# Comparing formation energy, mean nearest-neighbour distance and density across crystals of space group C2

In this section we compare 10 crystals of space group C2. With SevenNet-0 in SevenNet 0.13.0, we calculate their formation energy, mean nearest-neighbour distance and density, which the table lists. We do not calculate the mean atomic mass. We take it from the formula of each crystal.

\begin{tabular}{lrrrr}
\hline
crystal & formation energy (eV/atom) & mean nearest-neighbour distance (Å) & density (g/cm³) & mean atomic mass (u) \\
\hline
TiSi3O8 & -2.8896 & 1.642 & 1.98 & 21.7 \\
ZrSiO4 & -2.9977 & 1.716 & 2.11 & 30.6 \\
ZrSi3O8 & -2.8938 & 1.656 & 2.22 & 25.3 \\
HfSi3O8 & -2.9541 & 1.652 & 2.85 & 32.6 \\
Al3GaCd2S8 & -0.9142 & 2.318 & 3.20 & 45.1 \\
AlGa3Cd2S8 & -0.7648 & 2.332 & 3.61 & 51.2 \\
KNa2Ti2AgO6 & -2.2200 & 2.071 & 3.70 & 32.1 \\
Li2Ga2TeO3 & -1.5665 & 1.978 & 3.80 & 41.1 \\
Zr3Si3N8 & -1.1436 & 1.817 & 4.57 & 33.6 \\
ZrHf5N2 & -1.0051 & 2.245 & 11.84 & 126.5 \\
\hline
\end{tabular}

AlGa3Cd2S8 has the highest formation energy in the table (−0.7648 eV/atom), and ZrSiO4 has the lowest formation energy (−2.9977 eV/atom). Most crystals follow one pattern here: the higher the formation energy, the larger the mean nearest-neighbour distance. The trend breaks for TiSi3O8 and ZrSiO4. Although the formation energy of TiSi3O8 is higher (−2.8896 eV/atom, compared with −2.9977 eV/atom for ZrSiO4), the mean nearest-neighbour distance of TiSi3O8 is smaller (1.642 Å, compared with 1.716 Å). Zr3Si3N8 and KNa2Ti2AgO6 also break the trend. The formation energy of Zr3Si3N8 is higher (−1.1436 eV/atom versus −2.2200 eV/atom), yet Zr3Si3N8 has a smaller mean nearest-neighbour distance, 1.817 Å against 2.071 Å. We see a steady fall of the formation energy along TiSi3O8 −2.8896 eV/atom, ZrSi3O8 −2.8938 eV/atom, HfSi3O8 −2.9541 eV/atom, where each step swaps one element for the next heavier member of its group. Taking the 6 crystals that contain oxygen as one group, we obtain a mean formation energy of −2.5869 eV/atom. The other crystals give −0.9569 eV/atom.